# Calculated band gaps of crystals of space group P3m1

For 13 crystals of space group P3m1, the band gaps were calculated with PBEsol using FLEUR MaX-R8.1, and the results are gathered in the following table. Before these calculations were carried out, the crystal structures had been relaxed with a different method, PBE. The column of mean atomic masses stands apart from the rest, as these values follow from the formula rather than from the calculations.

| crystal | mean atomic mass (u) | band gap (eV) |
|---|---|---|
| TiMoC2 | 42 | 0.0 |
| NiCuIr | 105 | 0.0 |
| InNiAuSn | 122 | 0.0 |
| AlInSbN | 69 | 0.0 |
| TiAlIr | 89 | 0.0 |
| PdPtBiSb | 158 | 0.0 |
| Al2SbAs | 63 | 0.2 |
| SiGe2 | 58 | 0.4 |
| Na3Li3As2 | 30 | 0.6 |
| Si5SnC6 | 28 | 0.7 |
| AlIn2P3 | 58 | 1.0 |
| ZnBeSe2 | 58 | 2.0 |
| MgBe3O4 | 14 | 4.6 |

In most cases, a crystal whose band gap is larger than that of another has the lower mean atomic mass of the two, though some pairs depart from this pattern. Al2SbAs runs against this tendency: its band gap of 0.2 eV is larger than that of TiMoC2 (0.0 eV), yet its mean atomic mass, 63 u, is higher than the 42 u found for TiMoC2. A further exception is found for ZnBeSe2 and Na3Li3As2. Of the two, ZnBeSe2 has the larger band gap (2.0 eV against 0.6 eV), yet its mean atomic mass of 58 u is higher than the 30 u of Na3Li3As2.